Crystals with the antifluorite structure: band gaps

For 8 crystals with the antifluorite structure I ran PBE calculations in FLEUR. The table gives the resulting band gaps. The geometries come from an earlier PBEsol relaxation. The mean atomic mass is not computed. I derived it from the formula.

\begin{tabular}{lrr}
\hline
crystal & mean atomic mass (u) & band gap (eV) \\
\hline
Li2Te & 47 & 2.465 \\
Ca2Ge & 51 & 0.538 \\
Na2Te & 58 & 2.132 \\
K2Te & 69 & 2.252 \\
Ag2O & 77 & 0.000 \\
Rb2Te & 100 & 1.982 \\
Ga2Pt & 112 & 0.000 \\
Cd2Pt & 140 & 0.000 \\
\hline
\end{tabular}

In the series Li2Te 2.465 eV, Na2Te 2.132 eV, K2Te 2.252 eV, Rb2Te 1.982 eV, one element steps down its group, but the band gap does not move in one direction. The band gap and the mean atomic mass tend to move in opposite directions here. K2Te and Ca2Ge go against this. K2Te has the larger band gap (2.252 eV against 0.538 eV), yet its mean atomic mass is higher: 69 u against 51 u. 4 crystals contain tellurium. Their band gap averages 2.208 eV, against 0.135 eV for the remaining ones.